### How crystals that contain molybdenum differ in formation energy and Fermi velocity

None of the values below were measured. The formation energy and Fermi velocity of these 12 crystals that contain molybdenum were calculated with LDA in Quantum ESPRESSO 7.5.

\begin{tabular}{lrrr}
\hline
crystal & structure & formation energy (eV/atom) & mean Fermi velocity (×10⁵ m/s) \\
\hline
MoSiC2 & P-4m2 & 0.42 & 3.8 \\
TiMoN2 & P-3m1 & -1.43 & 3.7 \\
NbMo2 & P-3m1 & -0.09 & 7.7 \\
AlRuMo2 & Heusler & 0.17 & 3.5 \\
WMo & CsCl type & -0.02 & 6.6 \\
TaMo & Cmmm & -0.11 & 7.3 \\
TaWMo & Fmm2 & -0.09 & 8.1 \\
CoMo3 & Cmmm & 0.05 & 4.4 \\
NiMo & WC type & 0.13 & 4.6 \\
HfMoN2 & P-3m1 & -1.28 & 3.9 \\
MoBC & P-6m2 & 0.31 & 5.8 \\
AgIrRuMo & P3m1 & 0.16 & 4.9 \\
\hline
\end{tabular}

As for Fermi velocity and formation energy, the table gives no sign that one tracks the other. Looking at formation energy alone, MoSiC2 leads with 0.42 eV/atom, and TiMoN2 trails with −1.43 eV/atom.